For 15 crystals of space group Cmmm, the density and volume per atom listed here were calculated with PET-OMAD-S, using UPET 0.3.1. Unlike the other columns, the mean atomic mass comes from the formula, not from the calculations. Not all of these crystals are necessarily makeable, and calculations of this kind do not settle the question. Some exist only on paper.

```
crystal      density (g/cm³)  mean atomic mass (u)  volume per atom (Å³)
TiAl3                    3.4                 32.20                15.845
VW                      13.5                117.39                14.387
ZrTi2O                   5.8                 50.74                14.607
TaNbMo2                 11.8                116.44                16.335
TiAl8CuRh2               4.3                 44.42                17.178
ZrHfSi2                  7.8                 81.47                17.333
Al2Mo                    5.6                 49.97                14.834
Y2ScAlN4                 5.1                 38.22                12.365
W2MoS9                   3.9                 62.68                26.986
Mg3ZnTe2Se2              5.1                 68.93                22.592
NbW                     13.9                138.37                16.506
YSc7N8                   4.6                 32.23                11.550
NbSbSe4                  5.6                 88.43                26.228
TaW                     18.3                182.39                16.532
Pt4SiGe                 15.4                146.84                15.824
```

- A higher density is, for the most part, accompanied by a higher mean atomic mass.
- For Y2ScAlN4, the density of 5.1 g/cm³ exceeds the 3.9 g/cm³ of W2MoS9, yet its mean atomic mass is lower, 38.22 u against 62.68 u, contrary to the trend.
- Compared with Y2ScAlN4, W2MoS9 has the heavier atoms, yet its volume per atom of 26.986 Å³, against 12.365 Å³, is enough to make it the less dense of the two.
- ZrTi2O and Mg3ZnTe2Se2 likewise run against the tendency, since ZrTi2O combines a higher density (5.8 g/cm³ versus 5.1 g/cm³ for Mg3ZnTe2Se2) with a mean atomic mass of 50.74 u, which is lower than the 68.93 u found for Mg3ZnTe2Se2.
- The lower density of Mg3ZnTe2Se2 compared with ZrTi2O comes from its larger volume per atom, 22.592 Å³ against 14.607 Å³, which more than offsets its heavier atoms.
- Across the table, the density is highest for TaW (18.3 g/cm³) and lowest for TiAl3 (3.4 g/cm³).